We calculate mean nearest-neighbour distance and surface energy for 9 films that contain indium with SevenNet-l3i5, using SevenNet 0.13.0, and list them below.

| crystal | crystal structure | film | mean nearest-neighbour distance (Å) | surface energy (J/m²) |
|---|---|---|---|---|
| Y2ScInN4(010) | C2/m | 5.0 Å | 2.2411 | 2.07 |
| YScInN3(010) | Imm2 | 4.7 Å | 2.2651 | 0.78 |
| MgIn2N2(11-20) | R-3m | 8.3 Å | 2.1597 | 1.00 |
| Sc4InN5(010) | Immm | 4.5 Å | 2.1726 | 0.91 |
| Ba3In2O6(101) | I4/mmm | 8.2 Å | 2.2730 | 0.59 |
| Zr2InC(10-10) | P6_3/mmc | 11.5 Å | 2.4833 | 1.47 |
| Al2In3As3P2(010) | Cm | 6.2 Å | 2.4659 | 0.61 |
| AlIn4Sb5(010) | Cm | 9.1 Å | 2.7930 | 0.31 |
| In2Ni(101) | I4/mcm | 8.4 Å | 2.6237 | 0.55 |

Sorting by surface energy roughly reverses the order by mean nearest-neighbour distance: the higher the surface energy, the smaller the mean nearest-neighbour distance, on the whole. Compare Zr2InC(10-10) with YScInN3(010): the surface energy of Zr2InC(10-10) is higher at 1.47 J/m² (against 0.78 J/m²), but its mean nearest-neighbour distance of 2.4833 Å is larger than the 2.2651 Å of YScInN3(010). Of all entries, MgIn2N2(11-20) shows the smallest mean nearest-neighbour distance, 2.1597 Å, and AlIn4Sb5(010) the largest mean nearest-neighbour distance, 2.7930 Å.